**Crystals that contain selenium: bulk modulus, mean nearest-neighbour distance and density**

Here I have collected bulk modulus, mean nearest-neighbour distance and density for 7 crystals that contain selenium. All values were calculated with r2SCAN, using the unnamed code.

```
crystal         structure  bulk modulus (GPa)  mean nearest-neighbour distance (Å)  density (g/cm³)
LuSe            rock salt               93.24                                2.803             9.58
Lu4Se3S             Pm-3m               97.08                                2.774             9.42
Lu2SeS             P4/mmm              101.00                                2.744             9.26
Lu4SeS3             Pm-3m              105.97                                2.713             9.09
PbSe            rock salt               51.55                                3.089             8.06
Pb2SeS             P4/mmm               54.44                                3.039             7.76
BaTiSe3  cubic perovskite               66.05                                2.736             5.43
```

PbSe has the largest mean nearest-neighbour distance here, at 3.089 Å, and Lu4SeS3 the smallest, at 2.713 Å. On the whole, the bulk modulus falls as the mean nearest-neighbour distance rises: where the mean nearest-neighbour distance is larger, the bulk modulus is mostly lower. The tendency does not hold for Lu4Se3S and BaTiSe3. Although Lu4Se3S has the larger mean nearest-neighbour distance, 2.774 Å compared with 2.736 Å, its bulk modulus of 97.08 GPa is higher than the 66.05 GPa of BaTiSe3. With mean nearest-neighbour distances of 2.744 Å and 2.736 Å, Lu2SeS and BaTiSe3 are close in mean nearest-neighbour distance, yet the bulk modulus is 101.00 GPa for Lu2SeS and 66.05 GPa for BaTiSe3.